For 17 point defects in crystals that contain oxygen, the gap between filled and empty levels and maximum atomic spin moment were calculated at the r2SCAN level using the unnamed plane-wave code. The results are collected in the following table. Structural relaxation was carried out separately, with PBEsol, prior to these calculations.

| crystal | crystal structure | defect | gap between filled and empty levels (eV) | max. spin moment of an atom (μB) |
|---|---|---|---|---|
| BaInBO3F2 | P-62c | Ba vacancy, cell of 47 atoms | 0.00 | 0.1 |
| TiO2 | I4_1/amd | Ti vacancy, cell of 29 atoms | 0.00 | 0.5 |
| ZnCdSi2O6 | R3 | Si vacancy (site 2 of 2), cell of 39 atoms | 0.00 | 0.5 |
| Cu2O | Pn-3m | O interstitial, cell of 25 atoms | 0.00 | 0.4 |
| AgMo2BiO8 | I-4 | Pb-doped, cell of 48 atoms | 0.00 | 0.1 |
| LaScO3 | Pnma | Sc vacancy, cell of 39 atoms | 0.00 | 0.3 |
| Y2TaNbO8 | C2 | Y vacancy (site 1 of 2), cell of 23 atoms | 0.03 | 0.6 |
| Zn2CdO3 | Imm2 | Cu-doped, cell of 30 atoms | 0.09 | 0.7 |
| SrTiGeO5 | P2_1/c | V-doped, cell of 32 atoms | 0.24 | 0.6 |
| Sr2CrClO4 | Pbcm | Br-doped, cell of 32 atoms | 0.31 | 0.7 |
| GaInO3 | Cm | Hg-doped, cell of 30 atoms | 0.40 | 0.2 |
| SiGe3O8 | C2 | B-doped, cell of 48 atoms | 0.52 | 0.2 |
| Li4Co3OF8 | Cm | F vacancy (site 6 of 8), cell of 47 atoms | 0.67 | 2.6 |
| ZrO2 | I4_1/amd | Zr vacancy, cell of 29 atoms | 0.97 | 0.6 |
| Zr3Ti2Pb5O15 | Cm | Ga-doped, cell of 25 atoms | 0.98 | 0.2 |
| MgCoGeO4 | Imma | O vacancy (next to 1 Co, 1 Ge and 2 Mg), cell of 27 atoms | 1.00 | 2.4 |
| Si2GeO6 | C2 | Sb-doped, cell of 36 atoms | 1.25 | 0.2 |

Split the table into the 4 crystals that contain germanium and the rest. The mean gap between filled and empty levels is 0.75 eV for the first group and 0.27 eV for the second. Knowing the maximum atomic spin moment of a crystal in this table says little about its gap between filled and empty levels.